### Calculated bulk modulus and Poisson's ratio of crystals that contain antimony

Calculated bulk modulus and Poisson's ratio are given below for 6 crystals that contain antimony. All values were obtained with revPBE+D3(BJ) using CP2K.

| crystal | bulk modulus (GPa) | Poisson's ratio |
|---|---|---|
| B3SbP2 (Imm2) | 149.08 | 0.1393 |
| B3SbAs2 (Imm2) | 126.66 | 0.1445 |
| AlBSb2 (P-4m2) | 74.24 | 0.2427 |
| AlSb (wurtzite) | 58.00 | 0.2768 |
| InAlSb2 (P-4m2) | 50.15 | 0.2882 |
| AlIn2Sb3 (P3m1) | 47.69 | 0.2934 |

Sorted by Poisson's ratio, the crystals fall in exactly the reverse order to that obtained when sorted by bulk modulus. Splitting the table, the 3 crystals that contain boron give a mean bulk modulus of 116.66 GPa, while the others give 51.95 GPa.